## A table of density, volume per atom and formation energy for crystals that contain lanthanum

For 10 crystals that contain lanthanum, we calculate the density, volume per atom and formation energy with PBEsol, running the calculations in VASP 6.6.1, and collect the results in the table below. The mean atomic mass does not come from the calculations. It follows directly from the chemical formula.

| crystal | structure | density (g/cm³) | volume per atom (Å³) | mean atomic mass (u) | formation energy (eV/atom) |
|---|---|---|---|---|---|
| La6ZnPbC2 | P4/mmm | 6.9 | 27.1 | 113.0 | -0.2402 |
| LaEuAl6Ru4 | P6/mmm | 6.8 | 17.5 | 71.4 | -0.4758 |
| LaFe3Si2 | P6/mmm | 7.0 | 14.4 | 60.4 | -0.4808 |
| LaAu2 | Imma | 12.9 | 22.9 | 177.6 | -0.7914 |
| LaCoPtSi2 | I-4m2 | 8.9 | 16.8 | 89.8 | -0.9306 |
| La3Ni2B2N3 | I4/mmm | 7.3 | 13.7 | 59.8 | -1.1332 |
| Ba2LaVCu2O8 | P4/mmm | 6.8 | 12.6 | 51.4 | -2.3498 |
| LaInO3 | Imma | 7.1 | 14.0 | 60.3 | -2.5833 |
| CaLa2NbO6 | P2_1/c | 6.1 | 13.8 | 50.7 | -3.2029 |
| NaLaZr2O6 | Pmma | 5.5 | 13.4 | 44.0 | -3.2917 |

Where the formation energy is higher, the mean atomic mass tends to be higher too. Compare LaEuAl6Ru4 with LaAu2. The formation energy is higher for LaEuAl6Ru4, -0.4758 eV/atom against -0.7914 eV/atom, and still the mean atomic mass of LaEuAl6Ru4 is lower: 71.4 u against 177.6 u. LaFe3Si2 likewise defies the tendency when set against LaCoPtSi2. Its formation energy reaches -0.4808 eV/atom, while LaCoPtSi2 stops at -0.9306 eV/atom. Yet the mean atomic mass of LaFe3Si2, 60.4 u, is lower than that of LaCoPtSi2, 89.8 u. Among the crystals, 4 contain oxygen. Their mean formation energy is -2.8569 eV/atom, against -0.6753 eV/atom for all the others. La6ZnPbC2 has the highest formation energy in the table, -0.2402 eV/atom, while NaLaZr2O6 has the lowest, -3.2917 eV/atom.